This table gives the electron affinity, ionisation energy and band gap of 10 sheets that contain tellurium. The figures were calculated, using r2SCAN within VASP. Note for reference: the atomic positions and cells were relaxed with rev-vdW-DF2 before these calculations were run.

```
crystal             form  electron affinity (eV)  ionisation energy (eV)  band gap (eV)
GeSb2Te4        2 layers                    4.18                    4.57            0.4
WTe2        single layer                    3.60                    4.81            1.2
PbSb2Te4        2 layers                    4.28                    4.82            0.5
GeSnSb4Te8  single layer                    4.12                    4.82            0.7
WMoTe4      single layer                    3.69                    4.90            1.2
MoTe2           3 layers                    3.95                    4.92            1.0
SnSb2Te4    single layer                    4.16                    4.99            0.8
GeBi2Te4        2 layers                    4.14                    4.99            0.8
CrSiTe3     single layer                    4.31                    5.15            0.8
CrGeTe3         2 layers                    4.56                    5.17            0.6
```

The largest electron affinity in the table belongs to CrGeTe3, at 4.56 eV, and the smallest to WTe2, at 3.60 eV. There is a tendency, rather than a strict rule, for a larger electron affinity to accompany a smaller band gap. One case running against this is SnSb2Te4, whose electron affinity (4.16 eV) exceeds that of GeSnSb4Te8 (4.12 eV) while its band gap (0.8 eV) is larger than that of GeSnSb4Te8 (0.7 eV).